## Table of maximum shift of a host atom and maximum gap near the Fermi level for point defects in crystals that contain indium

The table lists maximum shift of a host atom and maximum gap near the Fermi level for 15 point defects in crystals that contain indium. All values were calculated with PBEsol in VASP 6.6.1.

```
crystal       crystal structure                                                                     defect  max. shift of a host atom (Å)  max. gap near the Fermi level (eV)
Ga5InAs4P2                   Pm                                 Ga vacancy (site 3 of 5), cell of 23 atoms                          0.296                               0.367
GaInAsP              I2_12_12_1                                               As vacancy, cell of 31 atoms                          0.453                               0.310
AlGa4InN6                    Cm                          In-on-Ga antisite (site 4 of 4), cell of 36 atoms                          0.162                               1.500
ScAl2InO6                    R3                                        Al-on-In antisite, cell of 40 atoms                          0.222                               3.702
Al2GaInO6                    Cm                                 O vacancy (next to 3 Al), cell of 29 atoms                          0.165                               1.407
InTe                          –                                        In vacancy, sheet, cell of 35 atoms                          1.345                               0.889
Sc6InN7                    R-3m                                  N vacancy (site 3 of 4), cell of 41 atoms                          0.102                               0.445
GaIn3O6                      R3                                           F interstitial, cell of 41 atoms                          0.185                               1.182
GaIn3P4                     R3m                                          Li interstitial, cell of 33 atoms                          0.075                               0.508
InAlSb2                    P3m1                                               Al vacancy, cell of 35 atoms                          1.131                               0.202
AlGaIn4As2P4               C222                                         As-on-P antisite, cell of 24 atoms                          0.061                               0.598
AlInCu2O4                  R-3m                                               Al vacancy, cell of 31 atoms                          0.226                               0.281
Ga2In2AsP3                  R3m                          As-on-P antisite (next to 4 Ga), cell of 32 atoms                          0.057                               0.207
AlGa2InP4                  Amm2                                        Al-on-In antisite, cell of 32 atoms                          0.135                               1.195
ScInN2                     P3m1  In interstitial, −1% biaxial strain in the (0001) plane, cell of 37 atoms                          1.080                               0.595
```

In this table, the maximum shift of a host atom does not clearly track the maximum gap near the Fermi level. The Al-on-In antisite in ScAl2InO6 and the Al vacancy in AlInCu2O4 have nearly the same maximum shift of a host atom, 0.222 Å and 0.226 Å. Their maximum gap near the Fermi level differs clearly, 3.702 eV against 0.281 eV.

The Al-on-In antisite in ScAl2InO6 has the largest maximum gap near the Fermi level in the table, 3.702 eV. The Al vacancy in InAlSb2 has the smallest maximum gap near the Fermi level, 0.202 eV. Averaged over the 4 crystals that contain oxygen, the maximum gap near the Fermi level is 1.643 eV. For the others it is 0.620 eV.